The table below gives the longitudinal speed of sound and mean nearest-neighbour distance for 12 crystals of space group Cm. All numbers come from PBEsol calculations run in the unnamed code.

| crystal | longitudinal speed of sound (km/s) | mean nearest-neighbour distance (Å) |
|---|---|---|
| GeSn2TeSe3 | 3.33 | 2.7850 |
| ZnCd2HgTe4 | 3.18 | 2.7131 |
| WMoSiGe3 | 6.37 | 2.6412 |
| Hg4Se3S | 3.00 | 2.6020 |
| ZrHf3Si8 | 6.09 | 2.5536 |
| Cu4SiGeTe6 | 3.92 | 2.5309 |
| Al4SbAs2P | 5.76 | 2.4372 |
| AlGaIn2AsP3 | 5.28 | 2.4173 |
| Al2B4Sb2AsP3 | 6.98 | 2.1171 |
| W2P3N | 5.91 | 2.0326 |
| ScAlO3 | 7.97 | 1.8906 |
| Sc3AlBN5 | 8.94 | 1.8689 |

Crystals with a larger mean nearest-neighbour distance tend to have a lower longitudinal speed of sound. This is a general trend and not a strict rule. One exception can be seen when WMoSiGe3 is compared with AlGaIn2AsP3. WMoSiGe3 has the larger mean nearest-neighbour distance, 2.6412 Å against 2.4173 Å. But its longitudinal speed of sound is higher, 6.37 km/s against 5.28 km/s. A mean longitudinal speed of sound of 3.48 km/s is found for the 3 crystals that contain tellurium. The remaining crystals give a mean of 6.26 km/s. The highest longitudinal speed of sound in the table belongs to Sc3AlBN5 (8.94 km/s). The lowest longitudinal speed of sound belongs to Hg4Se3S (3.00 km/s).

Some of these crystals exist only on paper. Calculations like ours cannot show whether all of them can be made.